## Mean nearest-neighbour distance and density of crystals of four elements

For 10 crystals of four elements, we calculated the mean nearest-neighbour distance and density with PET-OMat-S, using UPET. The results are collected in the following table. No calculation is involved in the mean atomic mass. It is fixed by the formula.

```
crystal	structure	mean atomic mass (u)	mean nearest-neighbour distance (Å)	density (g/cm³)
Ba2LaFeO6	Fm-3m	56.54	2.18	6.118
Al4GaIn7N12	P3m1	47.89	2.01	5.760
TaNbAl4Co6	Pmm2	61.28	2.54	7.940
CdSnPbCl6	P312	72.34	2.74	4.053
CoNi2Cu4Pt	P4/mmm	78.20	2.53	10.850
Ca2ZrVO6	P4/mmm	31.83	2.10	4.088
V4Co4SiSn3	P-43m	68.64	2.44	7.360
GaInSbP	C2/m	84.32	2.82	6.220
TiNbAl2Co4	Pmm2	53.81	2.50	6.872
Mg4ZnSe2S3	Imm2	41.67	2.46	2.892
```

On the whole, a higher mean atomic mass tends to come with a larger mean nearest-neighbour distance. This does not hold for Ba2LaFeO6 and Mg4ZnSe2S3. The mean atomic mass of Ba2LaFeO6 is higher (56.54 u against 41.67 u), but its mean nearest-neighbour distance of 2.18 Å is smaller than the 2.46 Å of Mg4ZnSe2S3.

V4Co4SiSn3 and TiNbAl2Co4 form a further exception: V4Co4SiSn3 has the higher mean atomic mass of the two (68.64 u against 53.81 u), but its mean nearest-neighbour distance is smaller than that of TiNbAl2Co4 (2.44 Å against 2.50 Å). Of all crystals here, Al4GaIn7N12 comes out with the smallest mean nearest-neighbour distance, 2.01 Å. At the other end is GaInSbP, with 2.82 Å.